Calculated substitution energy and distance to the site's neighbours of point defects in crystals that contain platinum

The table below summarises the substitution energy and distance to the site's neighbours of 10 point defects in crystals that contain platinum. All values were obtained from PBEsol calculations performed in VASP.

```
crystal	crystal structure	defect	substitution energy (eV)	mean distance to neighbours (Å)
PtS	P4_2/mmc	N-doped, −1% biaxial strain in the (001) plane, cell of 32 atoms	2.841	2.11
Pt2Si	I4/mmm	As-doped, cell of 24 atoms	2.030	2.53
TiPtSn	half-Heusler	Ta-doped, cell of 24 atoms	1.607	2.65
NiPt4Mo2Si5	Pm	Sb-doped, cell of 24 atoms	0.820	2.69
PdPtSi	I-4m2	Co-doped, cell of 24 atoms	0.373	2.36
PtRu	P4/mmm	Ag-doped, −1.6% biaxial strain in the (001) plane, cell of 32 atoms	0.349	2.75
Al4CuPt	R-3m	Si-doped, cell of 24 atoms	0.238	2.72
LiPt7	Fm-3m	Ni-doped, cell of 32 atoms	0.208	2.70
PtBi2	P31m	In-doped, cell of 27 atoms	0.054	2.77
Pt	fcc	Zn-doped, cell of 27 atoms	-1.427	2.74
```

The distance to the site's neighbours is largest for In-doped PtBi2, at 2.77 Å, and smallest for N-doped PtS, at 2.11 Å. A higher substitution energy is, for the most part, accompanied by a smaller distance to the site's neighbours.

Comparing Ta-doped TiPtSn with Co-doped PdPtSi illustrates a departure from the trend. With a substitution energy of 1.607 eV against 0.373 eV, Ta-doped TiPtSn might be expected to follow the pattern, yet its distance to the site's neighbours of 2.65 Å is larger than the 2.36 Å found for Co-doped PdPtSi. The tendency is broken too by Ag-doped PtRu relative to Ni-doped LiPt7: despite the higher substitution energy of Ag-doped PtRu (0.349 eV, against 0.208 eV for Ni-doped LiPt7), the distance to the site's neighbours of Ag-doped PtRu (2.75 Å) is larger than that of Ni-doped LiPt7 (2.70 Å).

Only neutral defects are considered, and their energies correspond to atoms being exchanged with the pure elements.